Calculated maximum shift of a host atom and outward shift of the neighbours for point defects in crystals that contain oxygen

The following table covers 7 point defects in crystals that contain oxygen and gives their maximum shift of a host atom and outward shift of the neighbours as calculated with SevenNet-l3i5 in SevenNet 0.13.0.

| crystal | crystal structure | defect | max. shift of a host atom (Å) | mean outward shift of neighbours (Å) |
|---|---|---|---|---|
| Zr2SiGeO8 | I-4 | Zr vacancy (site 1 of 2), cell of 23 atoms | 0.264 | 0.131 |
| ZrHf3O8 | Pmm2 | O vacancy (site 6 of 6), cell of 23 atoms | 0.126 | -0.034 |
| Li2MgMn3O8 | R-3m | Mg-on-Mn antisite, cell of 56 atoms | 0.148 | 0.130 |
| Mg2Al3InO8 | Cm | O vacancy (site 7 of 8), cell of 55 atoms | 0.127 | -0.112 |
| MgZn4Cd3O8 | P3m1 | Mg-on-Zn antisite (site 2 of 2), cell of 32 atoms | 0.015 | -0.010 |
| Mg5ZnO6 | Cmmm | Mg vacancy (site 3 of 3), cell of 23 atoms | 0.145 | 0.115 |
| Hf2TiVO8 | P2/m | O vacancy (next to 2 Hf and 1 Ti), cell of 23 atoms | 0.223 | 0.148 |

The outward shift of the neighbours ranges from -0.112 Å for the O vacancy in Mg2Al3InO8 up to 0.148 Å for the O vacancy in Hf2TiVO8. A larger maximum shift of a host atom usually goes with a larger outward shift of the neighbours in this set. The trend fails for the O vacancy in Mg2Al3InO8 against the Mg-on-Zn antisite in MgZn4Cd3O8: the O vacancy in Mg2Al3InO8 leads in maximum shift of a host atom (0.127 Å against 0.015 Å), but its outward shift of the neighbours is smaller (-0.112 Å against -0.010 Å).